# Computed shear modulus and effective electron mass for a set of crystals that contain zirconium

The table lists the shear modulus and effective electron mass of 10 crystals that contain zirconium, which I calculated with r2SCAN+rVV10 in the unnamed plane-wave code.

```
crystal       structure  shear modulus (GPa)  electron mass (mₑ)
ZrPdS4             P2/m                 22.0                0.38
Zr2SeS3            P3m1                 25.0                0.65
Zr2TiSnN4Cl4       Fmm2                 30.0                0.83
ZrTiSnPbO6          R3m                 47.6                1.84
ZrGePb2O6          Amm2                 48.8                0.39
Mg2ZrTiO6        P4/mmm                 82.8                0.32
Ba2ZrGeO6          Amm2                 83.5                0.38
LaLuZr2O7          Imma                 93.4                0.67
Lu2Zr2O7          Fd-3m                 97.5                0.59
SrCaZr2O6          Cmmm                 98.2                0.55
```

The shear modulus and the effective electron mass do not appear to be related in any clear way here. At the top of the range in shear modulus is SrCaZr2O6 with 98.2 GPa, at the bottom ZrPdS4 with 22.0 GPa. Split by whether they contain oxygen, the crystals give mean shear moduli of 78.8 GPa (the 7 that do) and 25.7 GPa (the rest).